Calculations with PBEsol in GPAW supplied the gap between filled and empty levels and defect formation energy shown for the 11 point defects in crystals that contain tellurium in this table.

<table>
<tr><th>crystal</th><th>crystal structure</th><th>defect</th><th>gap between filled and empty levels (eV)</th><th>defect formation energy (eV)</th></tr>
<tr><td>Sb4AsTe4Br</td><td>–</td><td>Sb vacancy (site 4 of 4), sheet, cell of 19 atoms</td><td>0.000</td><td>1.2</td></tr>
<tr><td>MgHgTeSe</td><td>R3m</td><td>F interstitial, cell of 29 atoms</td><td>0.000</td><td>-3.4</td></tr>
<tr><td>Bi2Sb2Te5Se</td><td>–</td><td>Bi vacancy, sheet, cell of 19 atoms</td><td>0.000</td><td>2.0</td></tr>
<tr><td>Ge4TeSe3</td><td>R3m</td><td>Ge vacancy (3-fold site), cell of 31 atoms</td><td>0.000</td><td>0.5</td></tr>
<tr><td>SnTe</td><td>R-3m</td><td>Sn vacancy, +0.75% biaxial strain in the (0001) plane, cell of 31 atoms</td><td>0.000</td><td>0.5</td></tr>
<tr><td>GaGeTe</td><td>–</td><td>Te vacancy, sheet, cell of 23 atoms</td><td>0.150</td><td>2.5</td></tr>
<tr><td>Ga2Tl2Te3Se</td><td>Fmm2</td><td>Se vacancy, cell of 31 atoms</td><td>0.158</td><td>2.2</td></tr>
<tr><td>MgZn2Cd2Te5</td><td>R3m</td><td>Te vacancy (next to 1 Mg and 3 Zn), cell of 29 atoms</td><td>0.960</td><td>3.3</td></tr>
<tr><td>Mg6TeSe3S2</td><td>P3m1</td><td>Se vacancy (site 3 of 3), cell of 47 atoms</td><td>1.377</td><td>3.9</td></tr>
<tr><td>Ga2TeS2</td><td>I4_1md</td><td>S vacancy, cell of 29 atoms</td><td>1.500</td><td>2.1</td></tr>
<tr><td>MgTe</td><td>wurtzite</td><td>Te vacancy, cell of 35 atoms</td><td>1.561</td><td>3.4</td></tr>
</table>

Averaged over the 4 crystals that contain magnesium, the gap between filled and empty levels is 0.974 eV, against 0.258 eV for the rest. As a rule, though with exceptions, a crystal whose gap between filled and empty levels is larger also has a higher defect formation energy. Compare the S vacancy in Ga2TeS2 with the Te vacancy in GaGeTe. The former has the larger gap between filled and empty levels, 1.500 eV against 0.150 eV, but its defect formation energy is lower, 2.1 eV against 2.5 eV.

The energies listed are for neutral defects, with atoms exchanged against the pure elements.